# Comparing crystals that contain lithium by formation energy, band gap and mean nearest-neighbour distance

In this example, VASP and PBEsol were used to calculate the formation energy, band gap and mean nearest-neighbour distance for 11 crystals that contain lithium, and the results are collected in the table below.

```
crystal	structure	formation energy (eV/atom)	band gap (eV)	mean nearest-neighbour distance (Å)
LiClO4	Cmcm	-0.6722	5.9	1.5504
CaLiAlF6	P312	-3.6063	7.8	1.8881
LiCuAsCl	Pmmn	-0.7124	0.0	2.3615
LiInMoO4	Cm	-1.7903	2.4	1.8712
K2LiVS4	Fddd	-1.1704	1.5	2.4508
Li8AlGa3Rh4	P-43m	-0.4585	0.0	2.5472
LiZn7	P-6m2	-0.0361	0.0	2.6673
NaLiCu2Te2	P-3m1	-0.4910	0.9	2.7304
Li2Ag3Au3	P-3m1	-0.2580	0.0	2.7638
LiTaO3	R-3	-2.7429	4.4	1.9596
Li4ZnFeO4	P-3m1	-1.5909	0.0	1.9508
```

The largest mean nearest-neighbour distance belongs to Li2Ag3Au3, at 2.7638 Å. At the other end sits LiClO4, whose mean nearest-neighbour distance of 1.5504 Å is the smallest in the table. Next, compare mean nearest-neighbour distance and formation energy. In this table, a larger mean nearest-neighbour distance usually goes along with a higher formation energy. Not every pair follows it. Compare LiTaO3 and LiClO4: the mean nearest-neighbour distance of LiTaO3 is 1.9596 Å, that of LiClO4 is 1.5504 Å, but for the formation energy we find -2.7429 eV/atom for LiTaO3 and -0.6722 eV/atom for LiClO4, so the formation energy of LiTaO3 is lower.